The table below gives the density of states near the Fermi level and formation energy of 17 crystals of space group P4/mmm, calculated with PBE in CP2K.

| crystal | DOS within 0.2 eV of the Fermi level (states/eV per atom) | formation energy (eV/atom) |
|---|---|---|
| Cs2AlCuI6 | 0.1 | -0.977 |
| Ca2TiTaO6 | 0.2 | -3.034 |
| Ba2HfReO6 | 0.3 | -2.708 |
| YGa5Co | 0.3 | -0.458 |
| Na3SeS2 | 0.3 | -0.618 |
| Ni4PtSi5 | 0.3 | -0.215 |
| GaCu6Pt | 0.4 | -0.117 |
| VPbSeO2 | 0.4 | -1.169 |
| NaCu4Se3 | 0.4 | -0.286 |
| HfVB2 | 0.4 | -0.304 |
| In4AgPt | 0.4 | -0.089 |
| TiIrSi2 | 0.5 | -0.483 |
| ZrHfB2 | 0.6 | -0.483 |
| TiTa2Ru3 | 0.9 | -0.468 |
| Ti4Cu3Ir | 1.2 | -0.284 |
| Ti4Ni3Ir | 1.3 | -0.486 |
| NaCaO2 | 1.6 | -1.789 |

The highest formation energy in the table belongs to In4AgPt (-0.089 eV/atom). The lowest formation energy belongs to Ca2TiTaO6 (-3.034 eV/atom). In this table the formation energy and the density of states near the Fermi level vary without any obvious connection to one another.

A mean formation energy of -2.175 eV/atom is found for the 4 crystals that contain oxygen, and one of -0.405 eV/atom for those that do not. Comparing TiIrSi2 with Ti4Ni3Ir shows that similar formation energies (-0.483 eV/atom, -0.486 eV/atom) can coexist with quite different densities of states near the Fermi level (0.5 states/eV per atom, 1.3 states/eV per atom).